**Table of transverse speed of sound and Young's modulus for crystals of space group I4_1/amd**

Below are the transverse speed of sound and Young's modulus of 11 crystals of space group I4_1/amd. All values come from PBEsol calculations run in VASP.

```
crystal  transverse speed of sound (km/s)  Young's modulus (GPa)
AuF                                  0.92                   22.3
LaSi2                                2.76                  102.0
Ge                                   2.52                  106.7
ZrTiO4                               3.45                  151.0
ScAsO4                               4.05                  187.2
LuPO4                                3.33                  187.7
YInN2                                3.70                  245.7
HfZnN2                               3.13                  255.3
LuInN2                               3.27                  271.6
BSbO4                                4.65                  326.5
YScN2                                5.12                  331.5
```

- On the whole, the transverse speed of sound goes up with the Young's modulus: where the Young's modulus is higher, the transverse speed of sound is mostly higher too.
- The trend does not hold for LuInN2 and ScAsO4. The Young's modulus is 271.6 GPa for LuInN2 and 187.2 GPa for ScAsO4, while the transverse speed of sound is 3.27 km/s for LuInN2, which is lower than the 4.05 km/s of ScAsO4.
- Among the 4 crystals that contain nitrogen, the mean Young's modulus comes to 276.0 GPa. The other crystals reach a mean of 154.8 GPa.
- Of all the crystals listed, YScN2 has the highest Young's modulus at 331.5 GPa, while AuF has the lowest at 22.3 GPa.